I ran PBE calculations in the unnamed plane-wave code for 10 cadmium-doped crystals, and the table gives the substitution energy and maximum gap near the Fermi level that came out of them.

| crystal | crystal structure | defect | substitution energy (eV) | max. gap near the Fermi level (eV) |
|---|---|---|---|---|
| CuInS2 | P6_3/mmc | Cd-doped, cell of 32 atoms | 0.52 | 0.497 |
| GaInHgTe4 | I-4 | Cd-doped, cell of 35 atoms | 0.58 | 0.624 |
| Sc3In2N5 | C2/m | Cd-doped, cell of 30 atoms | 1.51 | 1.697 |
| NaMnO2 | P2/c | Cd-doped, cell of 32 atoms | 2.87 | 0.773 |
| LiAgCl2 | C2/m | Cd-doped, cell of 32 atoms | 3.09 | 1.430 |
| AlGa5N6 | P3m1 | Cd-doped, cell of 48 atoms | 3.75 | 1.572 |
| Li2TaNbO6 | R3 | Cd-doped, cell of 40 atoms | 3.88 | 3.116 |
| CsCaCl3 | Cmmm | Cd-doped, −1.5% biaxial strain in the (110) plane, cell of 30 atoms | 4.04 | 4.290 |
| ScGaO3 | Cm | Cd-doped, cell of 30 atoms | 7.40 | 2.586 |
| Sc3GaO6 | R-3 | Cd-doped, cell of 40 atoms | 8.06 | 3.983 |

The maximum gap near the Fermi level ranges from 0.497 eV for Cd-doped CuInS2 to 4.290 eV for Cd-doped CsCaCl3. On the whole, the substitution energy is higher where the maximum gap near the Fermi level is larger, though not in every case. Compare Cd-doped Sc3In2N5 with Cd-doped LiAgCl2. Although Cd-doped Sc3In2N5 has the larger maximum gap near the Fermi level, 1.697 eV against 1.430 eV, its substitution energy of 1.51 eV is lower than that of Cd-doped LiAgCl2, 3.09 eV. The mean maximum gap near the Fermi level is 0.939 eV for the 3 crystals that contain indium and 2.536 eV for all other crystals here.